**Table of median optical transition energy and refractive index at 589 nm for crystals that contain oxygen**

Calculations with HSE06+BSE, carried out in VASP, yielded the median optical transition energy and refractive index at 589 nm of the 7 crystals that contain oxygen shown in the table. Prior to these calculations, the structures were relaxed with r2SCAN. Unlike the other columns, the mean atomic mass is derived directly from the formula rather than calculated.

```
crystal	median optical transition energy (eV)	mean atomic mass (u)	refractive index at 589 nm
AlAgO2 (R-3m)	5.156	41.71	2.487
ScAl2Ag3O6 (C2/m)	5.279	43.21	2.515
Sc2AlAg3O6 (C2/m)	5.453	44.71	2.496
Li2TaBiO6 (R3)	6.101	49.98	2.546
TaNbIn2O8 (P2)	7.775	52.62	2.294
Ba2TaAsO6 (Fm-3m)	5.722	62.65	2.604
Ba2TaBiO6 (R-3)	6.090	76.06	2.455
```

- Values of median optical transition energy extend from 5.156 eV, calculated for AlAgO2, up to 7.775 eV, calculated for TaNbIn2O8.
- Crystals with a higher mean atomic mass tend to have a higher median optical transition energy as well.
- An exception is formed by Ba2TaAsO6 and Li2TaBiO6: Ba2TaAsO6 has the higher mean atomic mass (62.65 u against 49.98 u), yet its median optical transition energy is lower (5.722 eV against 6.101 eV).
- Crystals that contain tantalum, 4 in number, average 6.422 eV in median optical transition energy, while the remaining crystals average 5.296 eV.